### Density, mean nearest-neighbour distance and transverse speed of sound of crystals that contain mercury

The table lists the density, mean nearest-neighbour distance and transverse speed of sound of 16 crystals that contain mercury, calculated with PET-OMat-S in UPET.

```json
[
  {"crystal": "Li2HgI4", "structure": "P-42m", "density (g/cm³)": 4.4, "mean nearest-neighbour distance (Å)": 2.804, "transverse speed of sound (km/s)": 1.008},
  {"crystal": "Al4GaHgSe8", "structure": "F-43m", "density (g/cm³)": 5.1, "mean nearest-neighbour distance (Å)": 2.598, "transverse speed of sound (km/s)": 2.057},
  {"crystal": "MgCdHgSe3", "structure": "P3m1", "density (g/cm³)": 5.4, "mean nearest-neighbour distance (Å)": 2.649, "transverse speed of sound (km/s)": 1.652},
  {"crystal": "Zn3Hg2S5", "structure": "R3m", "density (g/cm³)": 5.5, "mean nearest-neighbour distance (Å)": 2.414, "transverse speed of sound (km/s)": 2.066},
  {"crystal": "Cd4HgSe4S", "structure": "R3m", "density (g/cm³)": 5.7, "mean nearest-neighbour distance (Å)": 2.655, "transverse speed of sound (km/s)": 1.644},
  {"crystal": "AgHgSCl", "structure": "Pmma", "density (g/cm³)": 5.7, "mean nearest-neighbour distance (Å)": 2.509, "transverse speed of sound (km/s)": 1.013},
  {"crystal": "HgP2", "structure": "P4_32_12", "density (g/cm³)": 6.1, "mean nearest-neighbour distance (Å)": 2.303, "transverse speed of sound (km/s)": 2.150},
  {"crystal": "MgCdHg3Se5", "structure": "Imm2", "density (g/cm³)": 6.3, "mean nearest-neighbour distance (Å)": 2.673, "transverse speed of sound (km/s)": 1.544},
  {"crystal": "HgTe", "structure": "wurtzite", "density (g/cm³)": 7.4, "mean nearest-neighbour distance (Å)": 2.886, "transverse speed of sound (km/s)": 1.341},
  {"crystal": "Hg2TeSe", "structure": "R3m", "density (g/cm³)": 7.4, "mean nearest-neighbour distance (Å)": 2.757, "transverse speed of sound (km/s)": 1.376},
  {"crystal": "Hg4TeSe3", "structure": "P-43m", "density (g/cm³)": 7.5, "mean nearest-neighbour distance (Å)": 2.746, "transverse speed of sound (km/s)": 1.414},
  {"crystal": "Hg5TeSe4", "structure": "I-4m2", "density (g/cm³)": 7.5, "mean nearest-neighbour distance (Å)": 2.738, "transverse speed of sound (km/s)": 1.387},
  {"crystal": "HgTe", "structure": "P3_221", "density (g/cm³)": 8.1, "mean nearest-neighbour distance (Å)": 2.737, "transverse speed of sound (km/s)": 1.013},
  {"crystal": "HgPdPtTe3", "structure": "C2/m", "density (g/cm³)": 9.6, "mean nearest-neighbour distance (Å)": 2.703, "transverse speed of sound (km/s)": 1.386},
  {"crystal": "CdCo6Hg2Si3", "structure": "Cmmm", "density (g/cm³)": 10.1, "mean nearest-neighbour distance (Å)": 2.462, "transverse speed of sound (km/s)": 2.587},
  {"crystal": "MgTiHg6", "structure": "P-6m2", "density (g/cm³)": 12.1, "mean nearest-neighbour distance (Å)": 3.021, "transverse speed of sound (km/s)": 1.061}
]
```

- The transverse speed of sound ranges from 1.008 km/s for Li2HgI4 to 2.587 km/s for CdCo6Hg2Si3.
- Transverse speed of sound and mean nearest-neighbour distance mostly move in opposite directions here.
- Compare Hg4TeSe3 and AgHgSCl: the transverse speed of sound is 1.414 km/s against 1.013 km/s, the mean nearest-neighbour distance 2.746 Å against 2.509 Å, so Hg4TeSe3 combines a higher transverse speed of sound with a mean nearest-neighbour distance that is larger.
- Mean transverse speed of sound: 1.857 km/s for the 4 crystals that contain cadmium, 1.439 km/s for the rest.